### Distance to the site's neighbours and maximum gap near the Fermi level of selected point defects in crystals that contain zirconium

Below, 7 point defects in crystals that contain zirconium with their distance to the site's neighbours and maximum gap near the Fermi level, each value calculated at the PBEsol level in the unnamed code.

| crystal | crystal structure | defect | mean distance to neighbours (Å) | max. gap near the Fermi level (eV) |
|---|---|---|---|---|
| SrZrO3 | Pnma | P-doped, cell of 40 atoms | 2.4532 | 1.7 |
| ZrHf3O8 | P-4m2 | Ta-doped, cell of 48 atoms | 1.9947 | 4.0 |
| ZrPtSnSe6 | – | In-doped, sheet, cell of 36 atoms | 2.7503 | 0.8 |
| ZrO2 | P2_1/c | Sn-doped, cell of 24 atoms | 2.1515 | 3.3 |
| Zr3GeO8 | Cmmm | N-doped, cell of 24 atoms | 2.1091 | 1.2 |
| LiZrAlPd | F-43m | Y-doped, cell of 32 atoms | 2.7932 | 0.8 |
| ZrPI | – | 25% Te, sheet | 2.9544 | 1.0 |

Crystals with a larger maximum gap near the Fermi level tend to have a smaller distance to the site's neighbours, though not without exceptions. Compare ZrPI with 25% Te with In-doped ZrPtSnSe6: maximum gap near the Fermi level 1.0 eV against 0.8 eV, so ZrPI with 25% Te has the larger maximum gap near the Fermi level. Its distance to the site's neighbours, 2.9544 Å, is still larger than the 2.7503 Å of In-doped ZrPtSnSe6. For the 4 entries that contain oxygen, the average maximum gap near the Fermi level comes to 2.5 eV, and for the remainder to 0.9 eV.